Crystals of space group Pmma compared by mean nearest-neighbour distance and density of states near the Fermi level

Below are 14 crystals of space group Pmma with their mean nearest-neighbour distance and density of states near the Fermi level, as calculated using GPAW with PBEsol. The mean atomic mass is not a calculated result. It follows directly from the formula.

| crystal | mean nearest-neighbour distance (Å) | mean atomic mass (u) | DOS within 0.2 eV of the Fermi level (states/eV per atom) |
|---|---|---|---|
| Nb3W | 2.775 | 115.6 | 1.0 |
| TiPt | 2.726 | 121.5 | 1.0 |
| NbIr | 2.741 | 142.6 | 1.0 |
| PtRe | 2.688 | 190.6 | 0.9 |
| Re3W | 2.633 | 185.6 | 0.9 |
| IrW | 2.711 | 188.0 | 0.6 |
| CoAuSn2 | 2.570 | 123.3 | 0.5 |
| NiCuSn2 | 2.544 | 89.9 | 0.4 |
| SnC | 2.028 | 65.4 | 0.4 |
| CuAgSn2 | 2.663 | 102.2 | 0.4 |
| PtSi | 2.534 | 111.6 | 0.4 |
| AlCu | 2.568 | 45.3 | 0.2 |
| GeC | 1.913 | 42.3 | 0.2 |
| SiC | 1.831 | 20.0 | 0.1 |

Density of states near the Fermi level and mean nearest-neighbour distance tend to rise together here, with some exceptions. Compare SnC with AlCu. The density of states near the Fermi level of SnC is higher (0.4 states/eV per atom against 0.2 states/eV per atom), yet its mean nearest-neighbour distance (2.028 Å) is smaller than that of AlCu (2.568 Å). Likewise, CoAuSn2 shows a higher density of states near the Fermi level than CuAgSn2 (0.5 states/eV per atom vs. 0.4 states/eV per atom), while its mean nearest-neighbour distance is smaller (2.570 Å vs. 2.663 Å). Along the series SiC 1.831 Å, GeC 1.913 Å, SnC 2.028 Å, one element moves down its group and the mean nearest-neighbour distance rises at each step. The largest mean nearest-neighbour distance in the table belongs to Nb3W (2.775 Å), the smallest to SiC (1.831 Å).